For 18 crystals of three elements, the volume per atom, formation energy and density were calculated with PBEsol in SIESTA. The results follow. Unlike the other columns, the mean atomic mass requires no calculation, only the formula.

| crystal | structure | volume per atom (Å³) | formation energy (eV/atom) | density (g/cm³) | mean atomic mass (u) |
|---|---|---|---|---|---|
| MgZrBi2 | R-3m | 27.221 | -0.19 | 8.136 | 133.37 |
| Sn2SeS | Pmmn | 25.518 | -0.52 | 5.669 | 87.11 |
| MgIn2Sn | Cmmm | 24.728 | -0.07 | 6.256 | 93.16 |
| CuAuSn8 | C222 | 24.529 | -0.04 | 8.193 | 121.02 |
| Si5GeSn2 | Cm | 23.864 | 0.12 | 3.918 | 56.31 |
| In2Au2Sn | P-3m1 | 23.347 | -0.11 | 10.559 | 148.46 |
| LiTaSe3 | R3c | 21.539 | -0.78 | 6.550 | 84.96 |
| In2AgAu2 | P-3m1 | 20.837 | -0.14 | 11.658 | 146.29 |
| Li2CdPb | Heusler | 19.163 | -0.29 | 7.225 | 83.37 |
| Mo2S3O3 | C2/m | 18.602 | -1.13 | 3.750 | 42.01 |
| GaAg6Sb | Pmm2 | 17.605 | 0.00 | 9.888 | 104.84 |
| AgAuO | P4/mmm | 15.678 | 0.18 | 11.327 | 106.95 |
| Sr3Zr2O7 | I4/mmm | 14.795 | -3.41 | 5.212 | 46.44 |
| GaRu2P | P2_1 | 13.593 | -0.46 | 9.248 | 75.71 |
| Zr4PN3 | Pm-3m | 13.525 | -1.68 | 6.720 | 54.74 |
| Na5Li3O4 | P-43m | 12.139 | -1.48 | 2.277 | 16.65 |
| Al6PN5 | Cm | 11.909 | -1.30 | 3.055 | 21.91 |
| Mg3Cu5O8 | Pm | 11.571 | -1.31 | 4.652 | 32.41 |

A larger volume per atom generally goes with a higher mean atomic mass. Si5GeSn2 and AgAuO depart from this. Si5GeSn2 has the larger volume per atom (23.864 Å³ against 15.678 Å³), yet its mean atomic mass is lower (56.31 u against 106.95 u). Dividing the table by whether the crystals contain tin gives 5 crystals with a mean volume per atom of 24.397 Å³ and a remainder with a mean of 16.783 Å³.